This table gives calculated formation energy, band gap and mean nearest-neighbour distance for 16 crystals that contain lithium. The method is LDA, and the calculations were done in VASP 6.6.1.

```
crystal         structure  formation energy (eV/atom)  band gap (eV)  mean nearest-neighbour distance (Å)
KLiTe              P4/nmm                     −1.1206            2.6                                3.008
SrLiSb               Pnma                     −1.0287            0.5                                2.938
Li2AuBi           Heusler                     −0.4688            0.0                                2.798
LiInGe       half-Heusler                     −0.2941            0.0                                2.698
LiIr2Si           Heusler                     −0.7336            0.0                                2.486
LiCu2Sn          P6_3/mmc                     −0.2283            0.0                                2.453
LiCoIrSi            F-43m                     −0.6273            0.0                                2.413
LiBeAs             P4/nmm                     −0.5162            0.9                                2.396
LiBe2Ge2           P4/nmm                     −0.0323            0.0                                2.361
Li7TaS6                R3                     −1.3293            1.2                                2.353
LiLaSn2O6            Pmm2                     −2.4745            1.7                                2.074
LiHf2BiO6              R3                     −3.0578            3.0                                2.068
Li3Zn2SbO6           C2/m                     −2.0297            2.7                                2.038
RbLiTa2O6            Pmm2                     −2.9860            2.0                                2.019
Li2NbSbO6             R-3                     −2.4951            2.9                                1.939
Li4SiGe3O10            P1                     −2.3586            3.8                                1.731
```

KLiTe has the largest mean nearest-neighbour distance in the table, 3.008 Å. The smallest mean nearest-neighbour distance belongs to Li4SiGe3O10, at 1.731 Å. There is a broad trend in the table. A larger band gap tends to go with a smaller mean nearest-neighbour distance, though not in every case. Compare KLiTe with LiBe2Ge2. With 2.6 eV against 0.0 eV, KLiTe has the larger band gap. Its mean nearest-neighbour distance, however, is larger, at 3.008 Å against 2.361 Å.

As a rule, LDA underestimates band gaps compared with measurement.